Crystals of space group Cm: effective hole mass and band gap

Using CP2K and optB88-vdW, I worked out the effective hole mass and band gap of 8 crystals of space group Cm. The results are gathered in the table. I used crystal structures that had already been relaxed with PBEsol. Unlike the other values, the mean atomic mass comes straight from the chemical formula.

```
crystal,hole mass (mₑ),mean atomic mass (u),band gap (eV)
B2PN,0.39,16.65,0.40
Sc3Al2BN6,1.29,23.64,2.25
AsP2N5,1.17,25.86,2.57
Si4SnC5,0.63,29.11,1.17
As2PN5,1.51,31.36,1.90
Al2In3BN6,0.57,41.11,1.02
Al7GaSb4As4,0.20,65.33,0.53
Cd10Se9S,0.16,93.34,0.55
```

The band gap and the effective hole mass largely move in step: the larger the one, the larger the other, as a rule. The tendency does not hold for AsP2N5 compared with As2PN5. Although the band gap of AsP2N5 is larger (2.57 eV against 1.90 eV), its effective hole mass, 1.17 mₑ, is smaller than the 1.51 mₑ of As2PN5. Keep in mind that calculations of this sort leave open whether all of these crystals can be made, and some exist only on paper.